For 11 crystals that contain oxygen I computed the minimum direct gaps with LDA in VASP 6.6.1, and the results are collected in the table below. The crystal structures were relaxed beforehand with PBEsol. The mean atomic mass in the table is not a calculated result but follows directly from the formula.

<table>
<tr><th>crystal</th><th>structure</th><th>minimum direct gap (eV)</th><th>mean atomic mass (u)</th></tr>
<tr><td>CdSnO3</td><td>R32</td><td>0.6</td><td>55.8</td></tr>
<tr><td>AgAuRe2O8</td><td>I-4</td><td>1.1</td><td>67.1</td></tr>
<tr><td>K2PdO2</td><td>Immm</td><td>1.4</td><td>43.3</td></tr>
<tr><td>TiO2</td><td>rutile</td><td>1.8</td><td>26.6</td></tr>
<tr><td>Ce3ZrO8</td><td>C2/m</td><td>2.0</td><td>53.3</td></tr>
<tr><td>Na2PbO2</td><td>P2_12_12_1</td><td>2.3</td><td>57.0</td></tr>
<tr><td>Zr2HfPb3O9</td><td>Cmmm</td><td>2.3</td><td>75.1</td></tr>
<tr><td>Sr2ZrPbO6</td><td>I4/m</td><td>2.4</td><td>57.0</td></tr>
<tr><td>RbGaO2</td><td>Fd-3m</td><td>2.5</td><td>46.8</td></tr>
<tr><td>Ba3Zr2O7</td><td>I4/mmm</td><td>3.2</td><td>58.9</td></tr>
<tr><td>Li2TaNbO6</td><td>Amm2</td><td>3.4</td><td>38.4</td></tr>
</table>

Sorting by mean atomic mass tells little about the minimum direct gap here, as the two do not appear to be related. The minimum direct gap spans from 0.6 eV for CdSnO3 up to 3.4 eV for Li2TaNbO6.